# Density of states near the Fermi level and Fermi velocity for a set of crystals of space group Cmmm

For 12 crystals of space group Cmmm, the density of states near the Fermi level and Fermi velocity below were computed with PBEsol using FLEUR. Structures: relaxed with PBE before these calculations. The mean atomic mass is not a calculated result but follows from the formula.

\begin{tabular}{lrrr}
\hline
crystal & mean atomic mass (u) & DOS within 0.2 eV of the Fermi level (states/eV per atom) & mean Fermi velocity (×10⁵ m/s) \\
\hline
ZrHfSi2 & 81 & 0.5 & 4.36 \\
ZrTiGe2 & 71 & 0.5 & 3.37 \\
HfTiGe2 & 93 & 0.5 & 3.65 \\
NbW & 138 & 0.7 & 7.23 \\
AgMo & 102 & 0.7 & 5.45 \\
AgRe & 147 & 0.8 & 5.32 \\
FeCo & 57 & 0.9 & 3.56 \\
HfW & 181 & 1.2 & 5.00 \\
ZrW & 138 & 1.2 & 5.03 \\
Ni3Cu & 60 & 1.3 & 2.64 \\
CoNi2Ru & 69 & 1.4 & 2.59 \\
TiTa & 114 & 1.8 & 3.48 \\
\hline
\end{tabular}

- Broadly, Fermi velocity and mean atomic mass rise together, so a higher Fermi velocity usually means a higher mean atomic mass.
- The trend fails for ZrHfSi2 against TiTa. With the higher Fermi velocity (4.36 ×10⁵ m/s against 3.48 ×10⁵ m/s), ZrHfSi2 has the lower mean atomic mass (81 u against 114 u).
- The same holds for AgMo relative to HfW: with 5.45 ×10⁵ m/s against 5.00 ×10⁵ m/s, AgMo has the higher Fermi velocity, and its mean atomic mass is nevertheless lower, at 102 u against 181 u.
- The highest Fermi velocity belongs to NbW (7.23 ×10⁵ m/s), the lowest to CoNi2Ru (2.59 ×10⁵ m/s).
- The 3 crystals that contain tungsten average 5.75 ×10⁵ m/s in Fermi velocity, the others 3.82 ×10⁵ m/s.